# Results for crystals of three elements: longitudinal speed of sound and Poisson's ratio

The table lists the longitudinal speed of sound and Poisson's ratio of 10 crystals of three elements. I calculated all values with PET-OMat-S in UPET.

| crystal | structure | longitudinal speed of sound (km/s) | Poisson's ratio |
|---|---|---|---|
| TaW2N3 | P-6m2 | 5.9 | 0.3110 |
| WMo5N6 | C2/m | 7.9 | 0.2428 |
| Cr2CdS4 | spinel | 5.1 | 0.3588 |
| Mg4TeSe3 | P-43m | 4.3 | 0.3459 |
| Nb2CoCu | Pm | 5.5 | 0.3442 |
| MnAlFe2 | Heusler | 7.5 | 0.2706 |
| Pb3SeS2 | P2/m | 3.3 | 0.2861 |
| WMo3O12 | P1 | 4.2 | 0.1954 |
| YNbO4 | Cmmm | 7.2 | 0.3142 |
| Si5Ge2Sn | Amm2 | 6.0 | 0.2293 |

The highest longitudinal speed of sound in the table belongs to WMo5N6 (7.9 km/s), the lowest to Pb3SeS2 (3.3 km/s). The longitudinal speed of sound does not follow the Poisson's ratio in any clear way here.